The table below gives density of states near the Fermi level and work function for 10 films with (111) faces, all calculated with r2SCAN+rVV10 using VASP 6.6.1. I used structures that had already been relaxed with PBEsol.

\begin{tabular}{lrrrr}
\hline
crystal & crystal structure & film & DOS within 0.2 eV of the Fermi level (states/eV per atom) & work function (eV) \\
\hline
AgPt3(111) & Cu3Au type & 6.8 Å & 1.040 & 5.486 \\
ZnPt3(111) & Cu3Au type & 11.2 Å & 0.837 & 5.265 \\
NiCu3(111) & Cu3Au type & 8.2 Å & 0.464 & 4.941 \\
AlFe3(111) & Cu3Au type & 6.2 Å & 0.650 & 4.874 \\
Fe3Ge(111) & Cu3Au type & 8.3 Å & 0.688 & 4.723 \\
Fe3Pd(111) & Cu3Au type & 4.2 Å & 1.074 & 4.654 \\
Ga3Au2Sb(111) & – & 14 Å, Sb at the surface & 0.321 & 4.426 \\
W(111) & – & 7 Å, W at the surface & 0.896 & 4.411 \\
Rb2WCl6(111) & Fm-3m & 11.4 Å & 1.266 & 4.085 \\
LaB6(111) & Pm-3m & 11.9 Å & 0.115 & 3.965 \\
\hline
\end{tabular}

Knowing the work function of a crystal here tells you little about its density of states near the Fermi level. Ga3Au2Sb(111) and W(111) are close in work function, at 4.426 eV and 4.411 eV, yet their densities of states near the Fermi level are 0.321 states/eV per atom and 0.896 states/eV per atom. Work function ranges from 3.965 eV for LaB6(111) up to 5.486 eV for AgPt3(111).